Table of density of states near the Fermi level and maximum shift of a host atom, point defects in crystals that contain aluminium

Calculated values (PBEsol, the unnamed code) of the density of states near the Fermi level and maximum shift of a host atom are tabulated for 17 point defects in crystals that contain aluminium.

```
crystal     crystal structure                                                                                 defect  DOS within 0.4 eV of the Fermi level (states/eV per atom)  max. shift of a host atom (Å)
Al3In                  I4/mmm                                                       C interstitial, cell of 37 atoms                                                      0.437                           0.39
AlP                 NiAs type                                                     P-on-Al antisite, cell of 72 atoms                                                      0.191                           0.06
LaYAl6                  P-6m2                                                           La vacancy, cell of 47 atoms                                                      0.399                           0.31
TiNbAl12W2             I4/mmm                                                     Ti-on-W antisite, cell of 32 atoms                                                      0.293                           0.02
AlW2N                P6_3/mmc                                                     W-on-Al antisite, cell of 32 atoms                                                      0.613                           0.06
Al3Pt2                  P-3m1  Al vacancy (11-fold site), −0.8% biaxial strain in the (0001) plane, cell of 44 atoms                                                      0.229                           0.17
AlNi7                   Fm-3m                                           Ni vacancy (next to 12 Ni), cell of 31 atoms                                                      1.262                           0.02
Ti5Al2C3                 R-3m                                             Ti vacancy (site 1 of 3), cell of 39 atoms                                                      0.399                           0.08
AlRu                CsCl type                                                    Ru-on-Al antisite, cell of 32 atoms                                                      0.806                           0.02
SrAlGe                  P-6m2                                                    Al-on-Ge antisite, cell of 24 atoms                                                      0.385                           0.02
La6MgAl                P4/mmm                                                           Al vacancy, cell of 31 atoms                                                      1.359                           0.17
AlNi                CsCl type                                                       B interstitial, cell of 33 atoms                                                      0.402                           0.42
ThAl2Au2               P4/nmm                                                           Th vacancy, cell of 29 atoms                                                      0.486                           0.11
Al2NiRu               Heusler                                                           Ru vacancy, cell of 31 atoms                                                      0.335                           0.07
Al2Co3GeO8               Imm2                                             Co vacancy (4-fold site), cell of 27 atoms                                                      0.361                           0.22
ScAl3              Cu3Au type                                                       N interstitial, cell of 33 atoms                                                      0.354                           0.11
Sr3NbAl2O9              P-3m1                                             Sr vacancy (site 2 of 2), cell of 44 atoms                                                      0.451                           0.09
```

The density of states near the Fermi level is of no clear help in judging the maximum shift of a host atom for these crystals.